## Results for crystals of space group P6/mmm: elastic constant C11, formation energy and elastic constant C33

The table lists elastic constant C11, formation energy and elastic constant C33 for 8 crystals of space group P6/mmm, calculated with PBEsol in GPAW 26.7.0.

```
crystal	C11 (GPa)	formation energy (eV/atom)	C33 (GPa)
SrIn2	86	-0.4525	34.41
NaZn2	89	0.0969	40.83
Li2Pt	103	-0.4660	256.37
LiGa2	113	-0.2294	60.91
Zn2Cd	127	0.1146	73.26
LaGa2	163	-0.7104	99.57
NbMoB4	610	-0.5700	458.72
TaB2	621	-0.7108	483.47
```

The highest elastic constant C11 in the table belongs to TaB2, at 621 GPa. At the other end is SrIn2, with 86 GPa. There is a tendency for the elastic constant C33 to be higher in crystals whose elastic constant C11 is higher. An exception appears with Zn2Cd (elastic constant C11 127 GPa, elastic constant C33 73.26 GPa) and Li2Pt (elastic constant C11 103 GPa, elastic constant C33 256.37 GPa): the crystal with the higher elastic constant C11, Zn2Cd, has the lower elastic constant C33.